Band gaps of crystals that contain tin

In this experiment 13 crystals that contain tin were calculated with PBE in Quantum ESPRESSO, and their band gaps are set out below. No relaxation was performed at this stage. The structures had already been relaxed with PBEsol. Unlike the other quantities, the mean atomic mass requires no calculation beyond the formula.

\begin{tabular}{lrrr}
\hline
crystal & structure & band gap (eV) & mean atomic mass (u) \\
\hline
Si5Ge3SnC3 & P3m1 & 0.00 & 42.8 \\
TiGeSn2O8 & P-1 & 1.88 & 40.5 \\
Zn2SiSnO6 & R3 & 2.13 & 37.4 \\
CoRuSn2 & P6/mmm & 0.00 & 99.4 \\
GeSn3O8 & I-42m & 1.09 & 46.4 \\
ZrSiSn2O8 & Cmm2 & 2.09 & 40.4 \\
ZnSnO3 & R-3 & 1.51 & 46.4 \\
CdSnPbH2 & P3m1 & 0.00 & 88.1 \\
Ge2Sn9C & P3m1 & 0.00 & 102.1 \\
Cs2Rb2Au7Sn2 & R3m & 0.00 & 157.9 \\
WSnC2 & P3m1 & 0.00 & 81.6 \\
Sn3N4 & I-43d & 0.37 & 58.9 \\
GeSn3O8 & Pmmm & 0.79 & 46.4 \\
\hline
\end{tabular}

The mean atomic mass and the band gap broadly run against each other: crystals whose mean atomic mass is higher mostly have a smaller band gap. The tendency fails for Sn3N4 relative to Si5Ge3SnC3: the mean atomic mass is higher for Sn3N4 (58.9 u, as against 42.8 u), whereas the band gap is larger (0.37 eV, as against 0.00 eV). Dividing the table by whether the crystals contain oxygen gives a mean band gap of 1.58 eV for the 6 that do and 0.05 eV for those that do not.